The bulk modulus, volume per atom and shear modulus of crystals that contain germanium from calculation

For 11 crystals that contain germanium, the bulk modulus, volume per atom and shear modulus listed in the table are results of calculations carried out with VASP at the PBEsol level.

| crystal | bulk modulus (GPa) | volume per atom (Å³) | shear modulus (GPa) |
|---|---|---|---|
| Si3GeO8 (C2/m) | 278 | 8.2 | 188.1 |
| ZnGeO3 (R-3c) | 122 | 11.0 | 36.5 |
| Zr3Ge3N8 (R-3m) | 206 | 11.8 | 76.0 |
| CoSiGe (P4/mmm) | 162 | 13.5 | 59.9 |
| CoSiGe (P4/nmm) | 154 | 13.5 | 51.8 |
| Li2AuGe (F-43m) | 72 | 14.5 | 35.8 |
| GeO2 (P4_12_12) | 20 | 14.9 | 23.8 |
| Ti2NbGe6 (C222) | 139 | 15.6 | 108.8 |
| CuGeP2 (I-42d) | 93 | 18.4 | 18.9 |
| LuIn2Ge (P4/mmm) | 72 | 21.6 | 30.4 |
| Cd2GeSnAsP3 (P1) | 66 | 24.3 | 31.2 |

The data suggest that the volume per atom is generally smaller in crystals whose bulk modulus is higher. One pair that goes against it is CoSiGe (P4/mmm) and ZnGeO3. Although CoSiGe (P4/mmm) has the higher bulk modulus, 162 GPa compared with 122 GPa, its volume per atom of 13.5 Å³ is larger than the 11.0 Å³ of ZnGeO3. A further exception is found in LuIn2Ge and GeO2: LuIn2Ge has the higher bulk modulus (72 GPa against 20 GPa), yet its volume per atom of 21.6 Å³ is larger than the 14.9 Å³ of GeO2. Of the crystals in the table, Cd2GeSnAsP3 has the largest volume per atom, at 24.3 Å³, while Si3GeO8 has the smallest, at 8.2 Å³. Averaged over the 3 crystals that contain oxygen, the volume per atom is 11.4 Å³, while the other crystals average 16.6 Å³.